### Lattice parameters a of crystals of space group I-42m that contain tin

This table covers 9 crystals of space group I-42m that contain tin. Its columns give the lattice parameters a, computed with r2SCAN using VASP 6.6.1. The mean atomic mass is not a calculated result. It follows directly from the formula.

```
crystal     a (Å)  mean atomic mass (u)
Si7Sn        5.58                 39.41
Li2ZnSnS4    5.42                 40.78
LaSn2O6      5.61                 52.48
Cu2ZnSnS4    5.40                 54.93
CaSn2PbO6    5.63                 58.07
In2CdSnAs4   6.13                 95.06
Cu2HgSnSe4   5.87                 95.28
ZrHf2SnSe8   6.50                 99.89
CdCu2SnTe4   6.26                108.58
```

In the table, ZrHf2SnSe8 has the largest lattice parameter a. That value is 6.50 Å. At the other end sits Cu2ZnSnS4, with 5.40 Å. Now compare the mean atomic mass with the lattice parameter a. Crystals whose mean atomic mass is higher mostly have a larger lattice parameter a too. This is a tendency, not a strict rule. Cu2ZnSnS4 and Si7Sn break the pattern. The mean atomic mass of Cu2ZnSnS4 is higher: 54.93 u against 39.41 u. But its lattice parameter a is smaller: 5.40 Å against 5.58 Å.